### Band gaps of crystals of space group R-3c that contain oxygen

For 13 crystals of space group R-3c that contain oxygen we calculated the band gaps with PBE in the unnamed plane-wave code, and the table collects those values. The mean atomic mass is set by the formula alone, and the calculations don't enter into it.

```
crystal	mean atomic mass (u)	band gap (eV)
Hg3O2	126.8	1.4
Sr3AgIrO6	59.9	0.3
V2O3	30.0	1.6
Mg3O2	21.0	0.4
In2O3	55.5	1.0
Ti2O3	28.7	0.0
LiNbO3	29.6	2.5
InCu3O3	50.5	0.0
Ga2O3	37.5	2.4
Sn3O2	77.6	0.0
Mg2O3	19.3	0.0
Tl3O2	129.0	0.0
Si3O	25.1	0.0
```

If you try to match band gap against mean atomic mass, nothing systematic comes out here.